### Table of density, Debye temperature and mean nearest-neighbour distance for crystals of space group P3m1

We ran PW91 calculations in SIESTA for 10 crystals of space group P3m1 and report their density, Debye temperature and mean nearest-neighbour distance in the following table. The column with the mean atomic mass needs no calculation, since the formula fixes it.

| crystal | mean atomic mass (u) | density (g/cm³) | elastic Debye temperature (K) | mean nearest-neighbour distance (Å) |
|---|---|---|---|---|
| HgCdSe2 | 117.7 | 6.62 | 158.5 | 2.673 |
| CdHgS2 | 94.3 | 6.04 | 188.7 | 2.558 |
| Cd3TeSeS | 96.0 | 5.21 | 170.3 | 2.656 |
| Cd2SeS | 84.0 | 5.09 | 184.3 | 2.590 |
| GaAlSb2 | 85.1 | 4.65 | 260.0 | 2.698 |
| GaAlN2 | 31.2 | 4.59 | 717.9 | 1.929 |
| MgCdTe2 | 98.0 | 4.54 | 161.9 | 2.847 |
| SiSn | 73.4 | 4.31 | 318.5 | 2.552 |
| CsRbZrF6 | 47.1 | 4.18 | 220.5 | 2.247 |
| Mg3TeSeS | 51.9 | 3.03 | 248.8 | 2.586 |

At the top of the range in Debye temperature sits GaAlN2 with 717.9 K, and at the bottom HgCdSe2 with 158.5 K. In most cases, the crystal with the higher mean atomic mass has the lower Debye temperature. Against the tendency, the Debye temperature of GaAlSb2 is higher than that of CsRbZrF6 (260.0 K against 220.5 K), even though GaAlSb2 has the higher mean atomic mass (85.1 u against 47.1 u). If we take only the 5 crystals that contain cadmium, the mean Debye temperature is 172.7 K, compared with 353.1 K for the remaining ones.